### Table of formation energy, density and volume per atom for crystals of space group F-43m that contain ruthenium

The table lists formation energy, density and volume per atom for 12 crystals of space group F-43m that contain ruthenium, calculated at the PBEsol level with GPAW 26.7.0. Values of mean atomic mass come from the chemical formula rather than from the calculations.

```
crystal,formation energy (eV/atom),mean atomic mass (u),density (g/cm³),volume per atom (Å³)
MgZrAlRu,-0.273,61,6.0,16.767
MgZrZnRu,-0.204,70,7.1,16.404
MgZrGaRu,-0.317,72,7.2,16.595
MgZrInRu,-0.183,83,7.6,18.067
MgZrRuSn,-0.238,84,7.7,18.115
AlCoCuRu,-0.072,63,8.5,12.171
AlCoNiRu,-0.146,61,8.6,11.910
AlAgRhRu,-0.040,85,9.8,14.294
CoNi2Ru,0.255,69,10.1,11.457
TiAgRhRu,-0.072,90,10.2,14.662
LaCeRu4,-0.143,114,10.6,17.764
TaRuWMo,-0.085,140,15.1,15.436
```

The volumes per atom span 11.457 Å³ (CoNi2Ru) to 18.115 Å³ (MgZrRuSn). A higher formation energy generally goes with a smaller volume per atom across these crystals. The tendency does not hold for MgZrInRu and MgZrGaRu. With a higher formation energy (-0.183 eV/atom against -0.317 eV/atom), MgZrInRu still has a larger volume per atom (18.067 Å³ against 16.595 Å³). TiAgRhRu is also an exception: its formation energy of -0.072 eV/atom is higher than the -0.146 eV/atom of AlCoNiRu, yet its volume per atom of 14.662 Å³ is larger than that of AlCoNiRu (11.910 Å³). Averaged over the 3 crystals that contain cobalt, the volume per atom is 11.846 Å³, compared with 16.456 Å³ for the rest. The volume per atom does not change in one direction through MgZrAlRu 16.767 Å³, MgZrGaRu 16.595 Å³, MgZrInRu 18.067 Å³, although only a single element descends its group.